The ionisation energy and band gap shown here were calculated for 6 films with (11-20) faces that contain oxygen with VASP 6.6.1 at the r2SCAN+rVV10 level. The calculations start from structures that had already been relaxed with r2SCAN.

```
crystal        crystal structure    film  ionisation energy (eV)  band gap (eV)
CsClO3(11-20)                R3m  12.7 Å                    6.64           5.82
NaCNO(11-20)                 R3m   8.6 Å                    6.37           5.04
MgSiO3(11-20)                R3c   4.8 Å                    6.57           4.00
Al2CO(11-20)               P-6m2   6.9 Å                    5.41           2.66
MgZnO2(11-20)               P3m1   8.2 Å                    5.85           2.57
CdO(11-20)              wurtzite   5.5 Å                    5.90           1.10
```

CsClO3(11-20) and Al2CO(11-20) mark the two ends of the range in ionisation energy, with 6.64 eV and 5.41 eV. Most crystals with a higher ionisation energy also have a larger band gap, with some exceptions. CdO(11-20) and Al2CO(11-20) go against this. CdO(11-20) has the higher ionisation energy (5.90 eV against 5.41 eV), yet its band gap, 1.10 eV, is smaller than that of Al2CO(11-20), 2.66 eV.